Computed ionisation energy and band gap for films with (110) faces

Here we compare 7 films with (110) faces by their ionisation energy and band gap. Every value comes from an LDA calculation in SIESTA 5.4.2. The structures come from an earlier relaxation with PBE.

| crystal | crystal structure | film | ionisation energy (eV) | band gap (eV) |
|---|---|---|---|---|
| CuBS2(110) | I-42d | 3.6 Å | 6.00 | 2.136 |
| GeSe2(110) | I-42d | 8.5 Å | 6.19 | 1.410 |
| MgSnAs2(110) | I-42d | 4.3 Å | 5.55 | 1.191 |
| AlAs(110) | zinc blende | 14.2 Å | 5.42 | 0.848 |
| Na2LiGaAs2(110) | Cmce | 9.2 Å | 4.12 | 0.643 |
| ZnCdSb4(110) | F222 | 4.6 Å | 4.23 | 0.235 |
| Si(110) | Ia-3 | 11.8 Å, H-capped | 4.49 | 0.162 |

Where the ionisation energy is higher, the band gap tends to be larger too. Compare Si(110) with Na2LiGaAs2(110). The ionisation energy is higher for Si(110), 4.49 eV against 4.12 eV, and still the band gap of Si(110) is smaller: 0.162 eV against 0.643 eV. The largest band gap belongs to CuBS2(110) (2.136 eV) and the smallest to Si(110) (0.162 eV).